## Point defects in crystals that contain barium: maximum shift of a host atom and maximum gap near the Fermi level

For 12 point defects in crystals that contain barium, the maximum shift of a host atom and maximum gap near the Fermi level given here were computed with PBEsol, using Quantum ESPRESSO.

```
crystal,crystal structure,defect,max. shift of a host atom (Å),max. gap near the Fermi level (eV)
BaPbF6,R-3m,"F interstitial, +1.6% biaxial strain in the (0001) plane, cell of 25 atoms",0.635,4.2
Ba2ZnGe2O7,P-42_1m,"Ba vacancy, cell of 23 atoms",0.434,3.3
BaTiO3,cubic perovskite,"Ti vacancy, cell of 34 atoms",0.208,2.5
Ba2HfTiO6,Amm2,"O vacancy (next to 1 Hf and 1 Ti), cell of 29 atoms",0.086,2.3
BaS,rock salt,"O interstitial, cell of 33 atoms",0.202,2.0
BaSr2Ti3O9,P4/mmm,"Ba-on-Sr antisite, cell of 30 atoms",0.049,1.8
BaSe,rock salt,"Se interstitial, cell of 33 atoms",2.238,1.6
BaSb2O6,P-31m,"O vacancy, cell of 26 atoms",0.208,1.6
BaZr2PbO6,Amm2,"O vacancy (3-fold site), cell of 29 atoms",0.343,1.5
BaTi2PbO6,I4mm,"Ba interstitial, cell of 31 atoms",1.054,1.3
BaCdPF,P4/nmm,"Ba vacancy, cell of 31 atoms",0.266,1.2
BaSnO3,cubic perovskite,"Ba vacancy, cell of 34 atoms",0.141,0.8
```

No consistent pattern links the maximum gap near the Fermi level to the maximum shift of a host atom among these crystals.